For 11 films that contain nickel, work function and surface energy were computed with LDA, using SIESTA 5.4.2, and are collected below.

```
crystal,crystal structure,film,work function (eV),surface energy (J/m²)
NiPd(11-20),R-3m,6.6 Å,4.66,2.515
FeCoNi(010),Imm2,3.5 Å,4.66,3.444
Ni2Cu5(100),C2/m,8.2 Å,4.76,2.732
NiPtGe2(010),P2_1/m,5.4 Å,4.78,1.803
AlNi(110),CsCl type,12.0 Å,4.80,2.038
Ni3Sn(0001),P6_3/mmc,6.3 Å,4.82,2.074
NiCu(110),P4/mmm,6.9 Å,4.92,2.847
NiAs2(100),Pnnm,7.1 Å,4.92,1.757
NiGe(010),Pnma,3.4 Å,4.93,1.785
NiPdSi2(100),P2_1,13.5 Å,5.01,1.341
Co2NiSi6(110),Immm,9.2 Å,5.27,1.794
```

Range of surface energy: from 1.341 J/m² for NiPdSi2(100) up to 3.444 J/m² for FeCoNi(010). Set side by side, surface energy and work function mostly run against each other, a higher surface energy going with a smaller work function. An exception is NiCu(110) against NiPtGe2(010). Its surface energy is higher (2.847 J/m² against 1.803 J/m²), yet its work function is larger (4.92 eV against 4.78 eV).